### Crystals that contain bismuth: mean nearest-neighbour distance, minimum optical phonon frequency and maximum zone-centre phonon frequency without LO shift

The mean nearest-neighbour distance, minimum optical phonon frequency and maximum zone-centre phonon frequency without LO shift given here for 10 crystals that contain bismuth were calculated, with SevenNet-l3i5 as the method and SevenNet as the code.

```
crystal     structure  mean nearest-neighbour distance (Å)  min. optical phonon at Γ (cm⁻¹)  max. phonon at Γ, no LO shift (cm⁻¹)
GeBi2S4         I-4m2                                2.772                          -159.21                                   214
Ti3Bi        P6_3/mmc                                2.889                            64.95                                   222
AlInBi2           R3m                                2.850                            25.37                                   174
NiCu2Bi       Heusler                                2.716                            64.65                                   120
CaTiPbBiO6      F-43m                                2.176                          -214.03                                   715
LiBiO2           R-3m                                2.390                          -136.01                                   439
SnPbBi2O6        Pmm2                                2.162                          -160.15                                   594
Sc2AlBi3        P-6m2                                3.020                            39.24                                   183
Li2BiSbTe4       Pmma                                2.969                          -116.26                                   206
BaCd2BiSb        P3m1                                3.088                            29.17                                   107
```

Of all entries, Ti3Bi has the highest minimum optical phonon frequency (64.95 cm⁻¹), while CaTiPbBiO6 has the lowest (-214.03 cm⁻¹). In most cases, the crystal with the higher minimum optical phonon frequency has the lower maximum zone-centre phonon frequency without LO shift. An example that does not fit is Ti3Bi, whose minimum optical phonon frequency (64.95 cm⁻¹) is higher than that of AlInBi2 (25.37 cm⁻¹), although its maximum zone-centre phonon frequency without LO shift (222 cm⁻¹) is higher than that of AlInBi2 (174 cm⁻¹). Compare GeBi2S4 (minimum optical phonon frequency -159.21 cm⁻¹, maximum zone-centre phonon frequency without LO shift 214 cm⁻¹) with SnPbBi2O6 (minimum optical phonon frequency -160.15 cm⁻¹, maximum zone-centre phonon frequency without LO shift 594 cm⁻¹): close in the first, clearly apart in the second. A negative phonon frequency in this table should be read as an imaginary frequency. Its presence means the structure, as it stands, is not a stable one.